Crystals of space group R3m: band gap, Poisson's ratio, elastic constant C13 and elastic constant C33

Below are 8 crystals of space group R3m with their band gap, Poisson's ratio, elastic constant C13 and elastic constant C33, calculated with PBEsol using the unnamed plane-wave code.

| crystal | band gap (eV) | Poisson's ratio | C13 (GPa) | C33 (GPa) |
|---|---|---|---|---|
| Hg2TeSe | 0.000 | 0.364 | 32.0 | 75 |
| Mg2TeSe | 1.667 | 0.354 | 28.0 | 67 |
| MgHgTe2 | 0.251 | 0.353 | 26.0 | 59 |
| Zn4CdTeSe4 | 0.000 | 0.324 | 36.4 | 108 |
| Zr2AuRhSn2 | 0.931 | 0.302 | 88.6 | 223 |
| ZnGeN2 | 0.000 | 0.291 | 84.3 | 318 |
| Si3Ge4Pb | 0.000 | 0.286 | 37.7 | 117 |
| Ga5AsP3N | 0.000 | 0.276 | 45.4 | 184 |

As a rule, a higher elastic constant C33 comes with a lower Poisson's ratio here, with some exceptions. Hg2TeSe and MgHgTe2 are an exception. Hg2TeSe has a higher elastic constant C33 than MgHgTe2 (75 GPa and 59 GPa), but a higher Poisson's ratio (0.364 and 0.353). Another exception is Zr2AuRhSn2 compared with Si3Ge4Pb. Its elastic constant C33 is higher, 223 GPa against 117 GPa. Its Poisson's ratio, at 0.302, is nonetheless higher than that of Si3Ge4Pb, at 0.286.